For 10 crystals of three elements, the minimum optical phonon frequency and mean nearest-neighbour distance were obtained from MACE-MPA-0 calculations carried out with MACE, and the results are collected in the following table. Mean atomic masses are fixed by the chemical formula and therefore require no calculation.

| crystal | structure | mean atomic mass (u) | min. optical phonon at Γ (cm⁻¹) | mean nearest-neighbour distance (Å) |
|---|---|---|---|---|
| Sc2CuO4 | I4/mmm | 31.1 | -134.49 | 2.021 |
| Hf5MoC4 | P-3m1 | 103.6 | -33.28 | 2.228 |
| Hg3Sb2P4 | P-43m | 107.7 | 16.82 | 2.673 |
| Mg5Te4S | R3m | 66.4 | 25.68 | 2.707 |
| Pd4Bi3Sb | P-6m2 | 146.8 | 42.05 | 2.829 |
| Rb2NiTe2 | Immm | 97.0 | 44.04 | 3.038 |
| MnCuHg2 | P4/mmm | 129.9 | 53.38 | 2.835 |
| Zn5FeO6 | Cm | 39.9 | 79.93 | 2.006 |
| MgRh4O8 | R3m | 43.4 | 122.25 | 2.006 |
| Y2SO2 | P-3m1 | 48.4 | 122.87 | 2.397 |

The minimum optical phonon frequency ranges from -134.49 cm⁻¹ for Sc2CuO4 to 122.87 cm⁻¹ for Y2SO2. Within this set, the minimum optical phonon frequency does not follow the mean atomic mass in any recognizable way. A phonon frequency shown as negative in the table is in fact imaginary, and the occurrence of such a frequency means that this form of the structure is not stable.